**Density of states near the Fermi level and maximum shift of a host atom for a set of point defects in crystals that contain carbon**

For 9 point defects in crystals that contain carbon, the density of states near the Fermi level and maximum shift of a host atom below were computed with PBEsol using VASP.

| crystal | crystal structure | defect | DOS within 0.4 eV of the Fermi level (states/eV per atom) | max. shift of a host atom (Å) |
|---|---|---|---|---|
| Nb2CO | R-3m | C vacancy, cell of 27 atoms | 0.287 | 0.1 |
| TaNbVC3 | P3m1 | V vacancy, cell of 23 atoms | 0.332 | 0.1 |
| TaC | NiAs type | O interstitial, cell of 37 atoms | 0.396 | 0.4 |
| ZrWC | P3m1 | Zr vacancy, cell of 26 atoms | 0.552 | 0.1 |
| HfTa2C3 | P-3m1 | C vacancy (next to 6 Ta), cell of 23 atoms | 0.288 | 0.1 |
| WC | WC type | W vacancy, cell of 35 atoms | 0.257 | 0.1 |
| ZrHfCN | P3m1 | N vacancy, cell of 35 atoms | 0.306 | 0.1 |
| Ti3Al3Si2C4 | P3m1 | Si vacancy (site 2 of 2), cell of 47 atoms | 0.267 | 0.2 |
| Zr2TaC2N | I4/mmm | N vacancy, cell of 29 atoms | 0.272 | 0.1 |

These data show no clear trend of density of states near the Fermi level with maximum shift of a host atom. The density of states near the Fermi level is highest for the Zr vacancy in ZrWC, at 0.552 states/eV per atom, and lowest for the W vacancy in WC, at 0.257 states/eV per atom.